The mean nearest-neighbour distance and formation energy in this table come from PBE+D3(BJ) calculations in VASP and cover 11 crystals that contain tantalum. The mean atomic mass column comes from the chemical formula alone.

| crystal | mean nearest-neighbour distance (Å) | mean atomic mass (u) | formation energy (eV/atom) |
|---|---|---|---|
| TaInF5 (Immm) | 2.0288 | 56 | -2.1002 |
| TaNbO4 (P-3m1) | 2.0761 | 56 | -2.2846 |
| TaPt3Se2S6 (P2/m) | 2.4297 | 93 | -0.5376 |
| TaMoS4 (P-3m1) | 2.4327 | 68 | -1.0699 |
| TaMo3Se2S6 (P3m1) | 2.4380 | 68 | -0.9537 |
| TaFeP2Br2 (P-6m2) | 2.4521 | 76 | -0.2949 |
| TaSeS (P6_3mc) | 2.5090 | 97 | -0.9901 |
| Ti3TaSe8 (P-3m1) | 2.5539 | 80 | -1.0395 |
| TaBiBr8 (P2/m) | 2.5859 | 103 | -0.9789 |
| Ta4TeSe7 (P3m1) | 2.6116 | 117 | -0.7393 |
| Hf3Ta2Te2Se8 (P3m1) | 2.6629 | 119 | -0.9742 |

The largest mean nearest-neighbour distance in the table belongs to Hf3Ta2Te2Se8 (2.6629 Å), the smallest to TaInF5 (2.0288 Å). On the whole, mean nearest-neighbour distance rises with mean atomic mass in this table, with some exceptions. One case against the trend: for TaPt3Se2S6 the mean atomic mass is 93 u and the mean nearest-neighbour distance is 2.4297 Å, for TaMo3Se2S6 the mean atomic mass is 68 u and the mean nearest-neighbour distance is 2.4380 Å. The higher mean atomic mass here comes with the smaller mean nearest-neighbour distance.